Results for crystals that contain silicon: volume per atom and Fermi velocity

Listed below are the volume per atom and Fermi velocity of 12 crystals that contain silicon, as calculated with revPBE using VASP 6.6.1.

```
crystal,structure,volume per atom (Å³),mean Fermi velocity (×10⁵ m/s)
PdMoSi,half-Heusler,17.5,1.9
IrMoSi,half-Heusler,16.9,3.6
SiSn,R-3m,28.4,4.3
RuSi2,fluorite,15.4,5.4
WSiGe,I4mm,14.7,4.7
W2SiC,R-3m,13.0,4.9
CoSi2,fluorite,13.0,7.3
SiGe,NiAs type,18.7,11.4
TiSi,Cmmm,14.8,4.2
Zr2SiC,R-3m,16.4,5.5
NiMoSi,half-Heusler,14.8,1.9
HfSi,Cmmm,17.9,5.1
```

Within this set, the volumes per atom and Fermi velocities show no evident correlation.